For 8 point defects in crystals that contain hafnium, we calculated the outward shift of the neighbours, maximum shift of a host atom and defect formation energy with MACE-MPA-0, using MACE 0.3.16, and gathered the results in the table.

```
crystal	crystal structure	defect	mean outward shift of neighbours (Å)	max. shift of a host atom (Å)	defect formation energy (eV)
Hf2CrCN2	P3m1	C-on-N antisite (next to 6 Hf), cell of 24 atoms	-0.01	0.02	1.42
ZrHf3O8	I-42m	Zr-on-Hf antisite (site 1 of 2), cell of 24 atoms	0.03	0.03	0.60
ZrHf2SnO8	I-42m	Zr-on-Hf antisite, cell of 24 atoms	0.03	0.03	0.54
Zr3Hf3CN5	P2/m	N vacancy (site 3 of 3), cell of 23 atoms	0.02	0.04	3.27
BaHfCCl	R3m	C vacancy, cell of 27 atoms	0.21	0.21	2.20
HfSeS	–	Hf vacancy (next to 4 S and 2 Se), sheet, cell of 35 atoms	0.13	0.23	7.04
Hf4Si2GeSnO16	P-4m2	Si-on-Hf antisite (site 3 of 3), cell of 24 atoms	-0.04	0.28	6.04
Li2HfF6	P-31m	Hf-on-Li antisite, cell of 27 atoms	-0.02	0.67	5.97
```

Of all the crystals here, the Hf vacancy in HfSeS has the highest defect formation energy (7.04 eV) and the Zr-on-Hf antisite in ZrHf2SnO8 the lowest (0.54 eV). A higher defect formation energy mostly comes with a larger maximum shift of a host atom.

Compare the Hf vacancy in HfSeS with the Hf-on-Li antisite in Li2HfF6. The Hf vacancy in HfSeS has a higher defect formation energy, 7.04 eV against 5.97 eV, and still its maximum shift of a host atom, at 0.23 Å, is smaller than that of the Hf-on-Li antisite in Li2HfF6, at 0.67 Å. Among the 3 crystals that contain zirconium, the mean defect formation energy is 1.47 eV. The remaining crystals average 4.53 eV. The defect energies are for neutral defects, with atoms exchanged with the pure elements.